### Band gap and lattice parameter a for a set of crystals with the fluorite structure

Here we consider 6 crystals with the fluorite structure and report their band gap and lattice parameter a, which were calculated at the PBE+rVV10L level with VASP 6.6.1.

| crystal | band gap (eV) | a (Å) |
|---|---|---|
| SnO2 | 0.00 | 5.132 |
| HfO2 | 3.77 | 5.060 |
| IrSn2 | 0.00 | 6.400 |
| ZrO2 | 3.31 | 5.105 |
| TiO2 | 1.10 | 4.822 |
| NbSi2 | 0.00 | 6.040 |

In the sequence TiO2 1.10 eV, ZrO2 3.31 eV, HfO2 3.77 eV, where only one element changes down a group, each step brings an increase in band gap. On the whole, the lattice parameter a is smaller where the band gap is larger, although the trend is not strict. An example of an exception is provided by HfO2 and TiO2. The band gap is larger for HfO2 (3.77 eV) than for TiO2 (1.10 eV), but the lattice parameter a is larger for HfO2, at 5.060 Å against 4.822 Å.